**Calculated maximum shift of a host atom and defect formation energy for tin vacancies in crystals that contain sulfur**

The table lists the maximum shift of a host atom and defect formation energy of 7 tin vacancies in crystals that contain sulfur, calculated with PET-OMAD-S in UPET.

| crystal | crystal structure | defect | max. shift of a host atom (Å) | defect formation energy (eV) |
|---|---|---|---|---|
| SnPbSeS | R3m | Sn vacancy, cell of 27 atoms | 0.18 | 0.93 |
| SnPbTeS | R3m | Sn vacancy, cell of 27 atoms | 0.20 | 0.96 |
| HfSn3S8 | R-3m | Sn vacancy, cell of 23 atoms | 0.83 | 2.65 |
| TiSn3S8 | R-3m | Sn vacancy, cell of 23 atoms | 0.85 | 2.22 |
| Sn4TeS7 | – | Sn vacancy (next to 6 S), sheet, cell of 35 atoms | 0.86 | 3.75 |
| SnS2 | Fd-3m | Sn vacancy, cell of 23 atoms | 0.97 | 3.54 |
| ZrSnSe2S2 | P-4 | Sn vacancy (next to 4 S), cell of 23 atoms | 1.20 | 2.80 |

The maximum shift of a host atom is largest for the Sn vacancy in ZrSnSe2S2 (1.20 Å) and smallest for the Sn vacancy in SnPbSeS (0.18 Å). Where the defect formation energy is higher, the maximum shift of a host atom is mostly larger as well. The Sn vacancy in Sn4TeS7 runs against this: its defect formation energy is higher than that of the Sn vacancy in ZrSnSe2S2 (3.75 eV against 2.80 eV), but its maximum shift of a host atom is smaller (0.86 Å against 1.20 Å).

All defects are neutral. Their energies refer to exchange of atoms with the pure elements.